Below are band gap and mean nearest-neighbour distance for 7 crystals that contain iodine, as obtained from calculations with PBE in GPAW 26.7.0.

```
crystal    structure  band gap (eV)  mean nearest-neighbour distance (Å)
Fe2PI          P-6m2          0.000                               2.4256
Cs2INO8        I-4m2          0.000                               1.8730
CsPbI3          Pnma          2.504                               3.3655
Li2AlInI6      Fm-3m          0.707                               3.1131
K2ReI6         Fm-3m          0.807                               3.0402
Ag3SI          Pm-3m          0.629                               2.7030
NiHI        P6_3/mmc          0.000                               1.9244
```

The data show a tendency for mean nearest-neighbour distance to increase with band gap: entries with a larger band gap mostly have a larger mean nearest-neighbour distance. K2ReI6 and Li2AlInI6 do not follow this tendency. K2ReI6 has the larger band gap (0.807 eV against 0.707 eV), but its mean nearest-neighbour distance is smaller (3.0402 Å against 3.1131 Å).